## Lattice parameter c and density of crystals of space group P4_2/mmc that contain bismuth

For 6 crystals of space group P4_2/mmc that contain bismuth I calculated the lattice parameter c and density with SevenNet-0, running the calculations in SevenNet. The table lists the results. The mean atomic mass follows from the chemical formula alone, so it is not a computed result.

```
crystal     c (Å)  mean atomic mass (u)  density (g/cm³)
LuPtBi       7.18                 193.0            12.72
HoPtBi       7.24                 189.7            12.16
YPtBi        7.29                 164.3            10.42
GdPtBi       7.33                 187.1            11.64
BaNaHfBiO6   8.41                  64.4             7.22
KSrHfBiO6    8.43                  61.0             6.87
```

The lattice parameter c and the density tend to run against each other: where the lattice parameter c is larger, the density is mostly lower. Against this tendency, the density of GdPtBi (11.64 g/cm³) is higher than that of YPtBi (10.42 g/cm³), although GdPtBi has a larger lattice parameter c (7.33 Å against 7.29 Å). In this table KSrHfBiO6 reaches the largest lattice parameter c, 8.43 Å, while LuPtBi has the smallest lattice parameter c, 7.18 Å.